The table lists 11 crystals of three elements together with their elastic constant C13, minimum optical phonon frequency and elastic constant C11, calculated with MACE-MPA-0 in MACE.

```
crystal	C13 (GPa)	min. optical phonon at Γ (cm⁻¹)	C11 (GPa)
Ti4VN5 (R-3m)	166	124.80	420.6
NaLuO2 (I4_1/amd)	58	94.94	222.7
Al7GaCu4 (R3m)	61	64.73	162.5
MgGa2Sb2 (R-3m)	29	45.39	66.7
MnWAs (P4/nmm)	112	44.10	147.4
SiGe6Sn3 (R3m)	39	35.02	97.0
Si4Ge5Pb (R3m)	43	32.97	115.3
LaSnB12 (P4/mmm)	93	27.98	351.4
Cd2AsI (P-6m2)	22	21.20	35.1
ZrGeC2 (R3m)	87	15.96	5.7
Al6CoAg (P-6m2)	42	-92.60	4.9
```

The elastic constant C11 ranges from 4.9 GPa for Al6CoAg to 420.6 GPa for Ti4VN5. The elastic constant C11 and the minimum optical phonon frequency tend to rise together across the table. The tendency does not hold for LaSnB12 and MgGa2Sb2. With an elastic constant C11 of 351.4 GPa, LaSnB12 exceeds MgGa2Sb2 (66.7 GPa), but the minimum optical phonon frequency of LaSnB12, 27.98 cm⁻¹, is lower than that of MgGa2Sb2, 45.39 cm⁻¹.

Imaginary phonon frequencies are listed as negative values in the table. Where such a value occurs, the structure is unstable in this form.